For 7 films that contain gold, the mean nearest-neighbour distance and density of states near the Fermi level were calculated with PBEsol in VASP and are given in the table.

```
crystal          crystal structure                     film  mean nearest-neighbour distance (Å)  DOS within 0.2 eV of the Fermi level (states/eV per atom)
Cu2Ag2AuSn(001)                  –  13 Å, Au at the surface                               2.6532                                                       0.40
AlGaAu(001)                      –   9 Å, Ga at the surface                               2.7362                                                       0.33
CdAu(11-20)                   R-3m                    7.5 Å                               2.8302                                                       0.43
Ag6Au(11-20)                   R-3                   11.4 Å                               2.7960                                                       0.28
CuAu(110)                   P4/mmm                    8.0 Å                               2.6368                                                       0.29
CuAuSn(001)                      –  13 Å, Sn at the surface                               2.7017                                                       0.41
Sr2AuC(001)                   Cmcm                   10.0 Å                               2.6589                                                       0.99
```

Among the crystals listed, the mean nearest-neighbour distance is largest for CdAu(11-20) at 2.8302 Å and smallest for CuAu(110) at 2.6368 Å. For these crystals, the mean nearest-neighbour distance shows no clear dependence on the density of states near the Fermi level.